For 19 films that contain indium, we calculate the electron affinity, ionisation energy and minimum direct gap with HSE06, running the calculations in VASP 6.6.1, and collect the results in the table below. The structures come from an earlier relaxation with r2SCAN.

```
crystal,crystal structure,film,electron affinity (eV),ionisation energy (eV),minimum direct gap (eV)
In3SbAs2(100),I-4m2,6.6 Å,4.25,5.1,1.28
In5AsP3N(010),Imm2,4.1 Å,4.13,5.4,1.24
GaIn2Sb3(010),Imm2,20.3 Å,3.97,4.8,0.81
Hf2InPt2Sb(110),I-42d,4.5 Å,3.83,4.1,0.34
InSb(110),zinc blende,13.9 Å,3.79,4.9,1.10
InCd2CuS4(100),I-42m,11.3 Å,3.75,5.6,1.98
InAgSe2(110),I-42d,4.3 Å,3.70,6.5,2.89
InCuSe2(110),I-42d,4.1 Å,3.68,5.9,2.26
Al3InN4(010),Cm,4.8 Å,3.67,5.9,2.22
GaInAs2(11-20),P3m1,8.3 Å,3.61,5.5,1.89
GaIn2SbAs2(010),Cm,8.6 Å,3.58,5.1,1.56
TaInO4(001),P2/c,10.3 Å,3.45,7.8,4.38
In4CdP4Se(11-20),R3m,4.2 Å,3.35,5.9,2.51
AlIn2SbP2(010),Imm2,4.3 Å,3.25,4.9,1.64
Sc2AlIn3N6(010),C2/m,9.6 Å,3.17,4.4,1.25
Na3In2CoO6(010),C2/m,9.4 Å,2.79,5.6,2.93
YScInN3(110),I4mm,7.0 Å,2.47,4.2,1.78
Sc3AlInN5(010),Imm2,9.0 Å,2.45,4.5,2.09
Sc5InN6(100),C2/m,6.8 Å,2.36,4.3,1.93
```

Crystals with a higher ionisation energy mostly have a larger minimum direct gap as well. With an ionisation energy of 5.4 eV, In5AsP3N(010) outranks Sc5InN6(100) at 4.3 eV. Its minimum direct gap, however, comes out smaller: 1.24 eV for In5AsP3N(010) against 1.93 eV for Sc5InN6(100). InSb(110) and YScInN3(110) break the pattern too. InSb(110) has the higher ionisation energy, 4.9 eV against 4.2 eV, yet its minimum direct gap of 1.10 eV is smaller than the 1.78 eV of YScInN3(110).